We calculated the mean nearest-neighbour distance and density of 9 crystals of two elements with mBEEF in VASP. The results are collected in the table.

```
crystal    structure  mean nearest-neighbour distance (Å)  density (g/cm³)
Si7Ge            R3m                                2.348            2.769
MgO        rock salt                                2.098            3.625
SiO2          rutile                                1.754            4.283
Al3Co2         P-3m1                                2.393            5.023
ZnSe     zinc blende                                2.480            5.104
SnSe2          Fd-3m                                2.715            5.543
AuGe4           Ccce                                2.599            8.807
CrPd4           I4/m                                2.725           10.829
MnIr          P4/mmm                                2.617           15.701
```

The density and the mean nearest-neighbour distance tend to rise together: a higher density usually comes with a larger mean nearest-neighbour distance. SiO2 and Si7Ge run against this tendency. The density is 4.283 g/cm³ for SiO2 and 2.769 g/cm³ for Si7Ge, but the mean nearest-neighbour distance of SiO2, 1.754 Å, is smaller than that of Si7Ge, 2.348 Å. The mean nearest-neighbour distance ranges from 1.754 Å for SiO2 to 2.725 Å for CrPd4.